Calculations with LDA, performed in SIESTA, yield the densities of states near the Fermi level of the 10 crystals that contain silicon listed below. The geometries on which these values rest were obtained by relaxation with r2SCAN. No calculation enters the mean atomic mass, which is given by the formula of each crystal.

```
crystal      structure  DOS within 0.2 eV of the Fermi level (states/eV per atom)  mean atomic mass (u)
NiPdSiGe          P2_1                                                       0.31                 66.46
Pd2Pt2Si3Ge         Pm                                                       0.28                 94.99
Ni2Pt2Si3Ge         Pm                                                       0.28                 83.05
NbPdSi           P-62m                                                       0.85                 75.80
CoNi2Pd3Si3       P3m1                                                       0.43                 64.43
TiMo2Si6          C222                                                       0.37                 45.36
PdPtSi2         Pmc2_1                                                       0.25                 89.42
HfCoRuSi2         Cmme                                                       0.65                 78.93
Pd3PtSi2Ge2         Pm                                                       0.25                 89.47
TaSi2             Cmcm                                                       0.41                 79.04
```

- For HfCoRuSi2 and TaSi2, nearly equal values of mean atomic mass (78.93 u, 79.04 u) are accompanied by clearly different values of density of states near the Fermi level (0.65 states/eV per atom, 0.41 states/eV per atom).
- A higher mean atomic mass goes, as a rule, with a lower density of states near the Fermi level.
- The tendency does not hold for NbPdSi and TiMo2Si6. With a mean atomic mass of 75.80 u, NbPdSi exceeds TiMo2Si6 (45.36 u), but the density of states near the Fermi level of NbPdSi, 0.85 states/eV per atom, is higher than that of TiMo2Si6, 0.37 states/eV per atom.
- A further exception is Pd2Pt2Si3Ge, whose mean atomic mass of 94.99 u is higher than the 89.42 u of PdPtSi2, while its density of states near the Fermi level of 0.28 states/eV per atom is higher than that of PdPtSi2 (0.25 states/eV per atom).
- Of the crystals listed, 4 contain platinum. Their mean density of states near the Fermi level is 0.27 states/eV per atom, while that of the others is 0.50 states/eV per atom.